Listed are 14 point defects in crystals that contain nitrogen with their change in volume per atom and distance to the site's neighbours, as calculated with GFN1-xTB in tblite.

| crystal | crystal structure | defect | change in volume (%) | mean distance to neighbours (Å) |
|---|---|---|---|---|
| Ti4CN3 | Pm-3m | 25% Nb | −6.8 | 2.06 |
| B6PN5 | P31m | 16.7% C | −2.0 | 1.62 |
| HfTi3CN3 | R3m | Zr-doped, cell of 32 atoms | −0.1 | 2.14 |
| B4AsPN2 | P1 | 12.5% C | 0.4 | 1.55 |
| VN | NiAs type | 5.56% O | 0.6 | 2.03 |
| Ti5C2N3 | R-3m | 16.7% B | 0.8 | 2.15 |
| Ti7C3N4 | R3m | 14.3% Zr | 0.9 | 2.21 |
| ZrTi4N5 | R-3m | 5% B | 1.0 | 2.13 |
| Ti7CN6 | R-3m | 16.7% O | 1.4 | 2.17 |
| Ti2CN | Pmmn | 12.5% Pb | 2.9 | 2.26 |
| Si5GeN8 | R-3m | Sb-doped, cell of 28 atoms | 3.8 | 2.17 |
| Ti8CN7 | Cmmm | 7.14% P | 4.2 | 2.33 |
| ScGa5N6 | R3 | P-doped, cell of 24 atoms | 5.6 | 2.29 |
| B4AsN3 | Pmm2 | 12.5% Ge | 12.8 | 2.07 |

In most cases, the change in volume per atom increases as the distance to the site's neighbours does. Against this tendency, Ti7C3N4 with 14.3% Zr has a larger distance to the site's neighbours than B4AsN3 with 12.5% Ge (2.21 Å against 2.07 Å) and still a smaller change in volume per atom (0.9 % against 12.8 %).